The table below lists the density and lattice parameter a of 6 crystals of the CdI2 type. All values were calculated with RPBE in SIESTA 5.4.2.

| crystal | density (g/cm³) | a (Å) |
|---|---|---|
| Pt2O | 16.09 | 3.46 |
| Al2Re | 9.01 | 4.36 |
| Sn2O | 6.74 | 3.32 |
| Al2Mo | 5.37 | 4.44 |
| Ti2O | 4.89 | 3.00 |
| Al2Co | 4.73 | 4.09 |

The largest lattice parameter a in the table belongs to Al2Mo, at 4.44 Å. At the other end, Ti2O has the smallest lattice parameter a, at 3.00 Å. Within this table, the density and the lattice parameter a look unrelated. Among these crystals, 3 contain oxygen. Their mean lattice parameter a is 3.26 Å, while the rest have a mean lattice parameter a of 4.30 Å.